The table below lists the minimum direct gap, electron affinity and ionisation energy of 12 films with (110) faces that contain sulfur, all calculated with HSE06 in VASP 6.6.1. The structures used here are not relaxed with the present method but had been relaxed earlier with PBE.

| crystal | crystal structure | film | minimum direct gap (eV) | electron affinity (eV) | ionisation energy (eV) |
|---|---|---|---|---|---|
| TiSnS4(110) | Imma | 7.6 Å | 1.415 | 5.330 | 6.7 |
| CdS(110) | zinc blende | 18.7 Å | 2.340 | 4.269 | 6.6 |
| SnS2(110) | Pa-3 | 4.5 Å | 2.598 | 4.114 | 6.6 |
| SiS2(110) | I-42d | 11.4 Å | 3.554 | 3.992 | 7.5 |
| AgGaS2(110) | – | 8 Å, S at the surface | 2.819 | 3.929 | 6.7 |
| Si7Te2S12(110) | – | 14 Å, Te at the surface | 2.541 | 3.886 | 6.4 |
| AlCuS2(110) | I-42d | 9.4 Å | 2.878 | 3.855 | 6.4 |
| Ga2Ag2TeS3(110) | – | 8 Å, Te at the surface | 2.617 | 3.541 | 6.2 |
| BeS(110) | zinc blende | 8.6 Å | 4.290 | 3.508 | 7.2 |
| PbS(110) | rock salt | 4.2 Å | 2.628 | 2.830 | 5.3 |
| BaS(110) | rock salt | 13.7 Å | 2.904 | 1.641 | 4.4 |
| Ba2S3(110) | I4_1md | 8.6 Å | 3.114 | 1.630 | 4.7 |

The largest electron affinity in the table belongs to TiSnS4(110) (5.330 eV), the smallest to Ba2S3(110) (1.630 eV). The electron affinity tends to follow the ionisation energy. Crystals whose ionisation energy is higher mostly show a larger electron affinity, though not in every case. The tendency does not hold for BeS(110) and CdS(110). Here the crystal with the higher ionisation energy, BeS(110) (7.2 eV against 6.6 eV), has the smaller electron affinity: 3.508 eV against 4.269 eV.